Calculations with SCAN+rVV10 in VASP 6.6.1 gave formation energy, density of states near the Fermi level, density and volume per atom for 12 crystals that contain silicon. The results are listed below.

```
crystal    structure  formation energy (eV/atom)  DOS within 0.2 eV of the Fermi level (states/eV per atom)  density (g/cm³)  volume per atom (Å³)
Si3Ge3SnC       P3m1                        0.23                                                      0.036              4.6                  19.7
ZrSi3Ge3C       P3m1                       −0.03                                                      0.057              4.3                  19.6
Si3Ge3PbC       P3m1                        0.33                                                      0.075              5.3                  20.3
SiSnP2         I-42d                        0.07                                                      0.113              4.0                  21.5
Pd2Si          P-62m                       −0.77                                                      0.186              9.7                  13.8
Cu2Si          P-62m                        0.00                                                      0.207              7.3                  11.8
NbMoSi4       P4/mmm                       −0.45                                                      0.230              6.0                  13.9
TaSi3Ge3C       P3m1                        0.21                                                      0.260              5.6                  18.4
Ti2TaSi6        C222                       −0.51                                                      0.280              5.9                  14.0
TiPdSi         P-62m                       −0.91                                                      0.507              7.0                  14.5
TiIrSi         P-62m                       −1.11                                                      0.560             10.5                  14.1
TiNiSi         P-62m                       −0.85                                                      0.569              5.8                  12.8
```

The density of states near the Fermi level is highest for TiNiSi (0.569 states/eV per atom) and lowest for Si3Ge3SnC (0.036 states/eV per atom). Sorted by formation energy, the crystals show a mostly falling density of states near the Fermi level. A crystal with a higher formation energy usually has a lower density of states near the Fermi level. TaSi3Ge3C and ZrSi3Ge3C break the trend. The formation energy is higher for TaSi3Ge3C (0.21 eV/atom) than for ZrSi3Ge3C (−0.03 eV/atom). The density of states near the Fermi level is higher for TaSi3Ge3C (0.260 states/eV per atom) than for ZrSi3Ge3C (0.057 states/eV per atom). The mean density of states near the Fermi level is 0.479 states/eV per atom for the 4 crystals that contain titanium. It is 0.145 states/eV per atom for the rest.